Crystals of space group I4/mmm: density of states near the Fermi level and mean nearest-neighbour distance

Calculated with HSE12s in the unnamed plane-wave code, the density of states near the Fermi level and mean nearest-neighbour distance of 10 crystals of space group I4/mmm are collected in the table below. The column for mean atomic mass is derived from the formula alone.

| crystal | DOS within 0.2 eV of the Fermi level (states/eV per atom) | mean nearest-neighbour distance (Å) | mean atomic mass (u) |
|---|---|---|---|
| Al4Co2RhRu | 0.14 | 2.49 | 53.72 |
| NiAgSn | 0.46 | 2.67 | 95.09 |
| InNiSn | 0.27 | 2.69 | 97.41 |
| WSi2 | 0.05 | 2.58 | 80.00 |
| Al4Co2AgRu | 0.19 | 2.46 | 54.34 |
| NiAuSn | 0.42 | 2.68 | 124.79 |
| TaVGe | 0.60 | 2.53 | 101.51 |
| MoSi2 | 0.05 | 2.56 | 50.71 |
| HfTaGe | 0.33 | 2.76 | 144.02 |
| TaNbGe | 0.44 | 2.66 | 115.50 |

Of all entries, HfTaGe has the largest mean nearest-neighbour distance, at 2.76 Å, and Al4Co2AgRu the smallest, at 2.46 Å. In most cases, the crystals whose mean nearest-neighbour distance is larger also have a higher mean atomic mass. One exception is NiAgSn: its mean nearest-neighbour distance is larger than that of TaVGe (2.67 Å against 2.53 Å), yet its mean atomic mass is lower (95.09 u against 101.51 u).